# Crystals of three elements: volume per atom, elastic constant C13 and transverse speed of sound

Listed below are 15 crystals of three elements with their volume per atom, elastic constant C13 and transverse speed of sound. The values were calculated in the unnamed code at the r2SCAN level.

| crystal | structure | volume per atom (Å³) | C13 (GPa) | transverse speed of sound (km/s) |
|---|---|---|---|---|
| Nb3MoN4 | P-6m2 | 10.499 | 180.4 | 4.7 |
| ScGaO3 | R32 | 10.667 | 134.4 | 4.2 |
| HfTi2C3 | I4/mmm | 11.004 | 116.2 | 4.9 |
| MnNiF6 | R-3 | 11.412 | 36.1 | 3.1 |
| GaInO3 | P6_3/mmc | 11.503 | 140.8 | 3.5 |
| ScInN2 | R-3m | 11.995 | 98.5 | 4.2 |
| Ta2AlCu | P4/mmm | 15.659 | 130.5 | 2.5 |
| Zr2TlC | P6_3/mmc | 18.548 | 60.7 | 3.0 |
| ZrTaGe2 | P4/mmm | 19.015 | 43.0 | 2.7 |
| Sr3GaN3 | P6_3/m | 19.169 | 42.6 | 3.0 |
| GaAlP2 | P-4m2 | 20.418 | 63.9 | 4.1 |
| ZnHgS2 | P6_3mc | 22.605 | 47.9 | 1.9 |
| AlGa2As3 | I-4m2 | 22.800 | 51.9 | 3.1 |
| Ga2InAs3 | P6_3mc | 24.635 | 29.6 | 2.7 |
| Mn4GeTe5 | R-3m | 25.556 | 36.7 | 2.3 |

Crystals with a higher elastic constant C13 mostly had a smaller volume per atom. The tendency did not hold for GaAlP2 and MnNiF6. GaAlP2 had an elastic constant C13 of 63.9 GPa and a volume per atom of 20.418 Å³, while MnNiF6 had 36.1 GPa and 11.412 Å³, so the higher elastic constant C13 came with the larger volume per atom. The elastic constant C13 of MnNiF6, 36.1 GPa, was close to that of Mn4GeTe5, 36.7 GPa. Their volumes per atom differed clearly, however: 11.412 Å³ against 25.556 Å³. The elastic constant C13 ranged from 29.6 GPa for Ga2InAs3 to 180.4 GPa for Nb3MoN4.